Crystals of space group R-3c: minimum direct gaps

The minimum direct gaps below were calculated for 15 crystals of space group R-3c with LDA, using GPAW. All crystal structures had been relaxed with another method, PBEsol, before these runs. Mean atomic masses come from the formulas, not from the calculations.

| crystal | mean atomic mass (u) | minimum direct gap (eV) |
|---|---|---|
| Al2O3 | 20.39 | 6.080 |
| ScBO3 | 20.75 | 4.168 |
| ZnCO3 | 25.08 | 4.534 |
| GaBO3 | 25.71 | 4.091 |
| ZnSiO3 | 28.29 | 2.737 |
| YAlO3 | 32.78 | 5.060 |
| ZnGeO3 | 37.20 | 1.349 |
| Ga2O3 | 37.49 | 2.919 |
| AlInO3 | 37.96 | 2.100 |
| LuBO3 | 46.76 | 5.314 |
| LaGaO3 | 51.33 | 3.721 |
| In2O3 | 55.53 | 1.125 |
| AlBiO3 | 56.79 | 2.623 |
| TiHgO3 | 59.29 | 1.406 |
| YAlSe3 | 70.56 | 0.649 |

Of all entries, Al2O3 has the largest minimum direct gap (6.080 eV) and YAlSe3 the smallest minimum direct gap (0.649 eV). On the whole, the mean atomic mass is lower where the minimum direct gap is larger. LuBO3 and ZnSiO3 are an exception. With 5.314 eV against 2.737 eV, LuBO3 has the larger minimum direct gap, yet its mean atomic mass of 46.76 u is higher than the 28.29 u of ZnSiO3. Down the group, the minimum direct gap falls step by step: ZnCO3 4.534 eV, ZnSiO3 2.737 eV, ZnGeO3 1.349 eV.